## Calculated lattice parameter a and band gap of crystals of space group Fm-3m that contain zinc

Each row gives the calculated lattice parameter a and band gap of one of 9 crystals of space group Fm-3m that contain zinc (PBEsol, the unnamed code).

```
crystal    a (Å)  band gap (eV)
K2MgZnF6    8.04            5.6
Ba2ZnWO6    8.08            3.0
La2TiZnO6   7.82            2.3
MnZnF6      7.61            1.5
TiZn3       6.09            0.0
HfZn3       6.28            0.0
Zn3Au       6.17            0.0
ScZn2SbO6   7.88            0.0
Zn2Ni6C     7.21            0.0
```

The largest lattice parameter a belongs to Ba2ZnWO6 (8.08 Å), the smallest to TiZn3 (6.09 Å). The lattice parameter a mostly rises with the band gap: a larger band gap tends to come with a larger lattice parameter a. The trend fails for MnZnF6 against ScZn2SbO6. With the larger band gap (1.5 eV against 0.0 eV), MnZnF6 has the smaller lattice parameter a (7.61 Å against 7.88 Å). The 3 crystals that contain oxygen have a mean lattice parameter a of 7.93 Å, the others one of 6.90 Å.